Density, formation energy and lattice parameter a for a set of crystals of the CdI2 type

The values below are calculated, not measured. They give the density, formation energy and lattice parameter a of 8 crystals of the CdI2 type, from PET-OMat-S runs in UPET 0.3.1. The calculations do not give the mean atomic mass. We obtain it from the formula.

```
crystal	density (g/cm³)	mean atomic mass (u)	formation energy (eV/atom)	a (Å)
FeCo2	8.614	57.90	0.04	2.507
VCo2	8.165	56.27	0.06	2.534
Co2Ru	10.025	72.98	0.17	2.592
CoRu2	11.173	87.02	0.19	2.654
Al2Ni	4.518	37.55	-0.32	2.806
Ag2Au	12.814	137.57	-0.04	2.939
Ta2Si	12.156	129.99	0.01	3.330
TaRe2	19.133	184.46	-0.06	4.451
```

The lattice parameter a is largest for TaRe2 (4.451 Å) and smallest for FeCo2 (2.507 Å). As a rule, the density is higher where the lattice parameter a is larger. The rule does not always hold. Compare Al2Ni and FeCo2: lattice parameter a 2.806 Å and 2.507 Å, density 4.518 g/cm³ and 8.614 g/cm³. Here the crystal with the larger lattice parameter a has the lower density, against the trend.